The table collects the calculated band gaps of 8 crystals that contain sodium, obtained with PBEsol as implemented in FLEUR. The calculations were carried out on structures that had already been relaxed with r2SCAN. The mean atomic mass listed in the table is obtained from the formula alone, not from the calculations.

```
crystal                    mean atomic mass (u)  band gap (eV)
NaNbO3 (R-3)                                 33          4.112
NaNbO3 (cubic perovskite)                    33          1.629
NaAs2 (cubic Laves)                          58          0.000
NaTaN2 (R-3m)                                58          1.251
NaI (rock salt)                              75          3.540
NaSb2 (cubic Laves)                          89          0.000
Na2AuSn (F-43m)                              90          0.000
NaBi2 (cubic Laves)                         147          0.000
```

Crystals with a larger band gap tend to have a lower mean atomic mass. An exception to this tendency is provided by NaI and NaAs2: NaI has the larger band gap of the two (3.540 eV against 0.000 eV), yet its mean atomic mass (75 u) is higher than that of NaAs2 (58 u).